## Crystals of space group Amm2 that contain germanium, minimum optical phonon frequency and lattice parameter c

The table holds the minimum optical phonon frequency and lattice parameter c of 6 crystals of space group Amm2 that contain germanium. All values are my own calculations with PBE, run in the unnamed plane-wave code.

```
crystal      min. optical phonon at Γ (cm⁻¹)   c (Å)
GePN3                                 -47.47  8.0777
W2Si3Ge                               134.22  7.9691
WMoSi3Ge                              147.89  7.9676
VGe2SbO6                             -163.10  7.7015
Pd4Pt2Si2Ge                            44.85  6.7710
Ti3CoPd2Ge3                            53.64  6.3812
```

Of all entries, WMoSi3Ge comes out with the highest minimum optical phonon frequency (147.89 cm⁻¹), while VGe2SbO6 has the lowest (-163.10 cm⁻¹). Knowing the minimum optical phonon frequency of a crystal in this table tells me little about its lattice parameter c. Averaged over the 3 crystals that contain silicon, the minimum optical phonon frequency is 108.99 cm⁻¹. For the rest it is -52.31 cm⁻¹. I list imaginary phonon frequencies as negative numbers in the table. Where one appears, the structure is not stable in the form given here.